## Computed effective hole mass, formation energy, volume per atom and effective electron mass for crystals that contain indium

For this sheet I ran PBE calculations in VASP 6.6.1 on 7 crystals that contain indium. The table gives the resulting effective hole mass, formation energy, volume per atom and effective electron mass.

```
crystal               hole mass (mₑ)  formation energy (eV/atom)  volume per atom (Å³)  electron mass (mₑ)
Y2ScInN4 (Cm)                  0.552                       −1.23                13.571               0.379
YAl2InN4 (Pm)                  1.340                       −0.95                13.445               0.207
ScAlIn2N4 (P2/m)               0.465                       −0.50                11.559               0.143
Al2GaIn5As2P6 (Cm)             0.138                       −0.30                24.940               0.056
AlIn5P6 (P-4m2)                0.153                       −0.29                25.402               0.068
Ga2InB3N6 (P3m1)               0.974                       −0.17                 9.401               0.453
Sc2GaInCd2C4 (I-42m)           0.980                        0.67                16.578               0.202
```

Crystals with a larger effective electron mass mostly have a larger effective hole mass as well. One counterexample is Y2ScInN4 compared with Sc2GaInCd2C4. Its effective electron mass is larger (0.379 mₑ versus 0.202 mₑ), while its effective hole mass is smaller (0.552 mₑ versus 0.980 mₑ). Split into two groups, the table gives a mean effective hole mass of 0.833 mₑ for the 4 crystals that contain nitrogen and 0.424 mₑ for all others.